### Computed minimum direct gaps for crystals that contain copper

With PBEsol in GPAW, the minimum direct gaps were calculated for 6 crystals that contain copper. The table collects the results. The geometries come from an earlier relaxation with LDA. Of the listed quantities, only the mean atomic mass is not a calculated result, since the formula fixes it.

| crystal | minimum direct gap (eV) | mean atomic mass (u) |
|---|---|---|
| GaCuO2 (P6_3/mmc) | 1.918 | 41.3 |
| ScInCu2O4 (C2/m) | 1.346 | 43.9 |
| GaCu2BSe4 (I-4) | 1.044 | 65.4 |
| CdCu2O4 (I4_1/amd) | 0.750 | 43.4 |
| InCuPI (R3m) | 0.562 | 84.1 |
| InCuTe2 (I-42d) | 0.165 | 108.4 |

At the top end of the minimum direct gap range stands GaCuO2 with 1.918 eV. The bottom end is InCuTe2 with 0.165 eV. On the whole, minimum direct gap and mean atomic mass move in opposite directions: where the minimum direct gap is larger, the mean atomic mass tends to be lower. For ScInCu2O4 and CdCu2O4 the tendency is reversed: minimum direct gap 1.346 eV against 0.750 eV, mean atomic mass 43.9 u against 43.4 u, so ScInCu2O4 has the larger minimum direct gap but the higher mean atomic mass.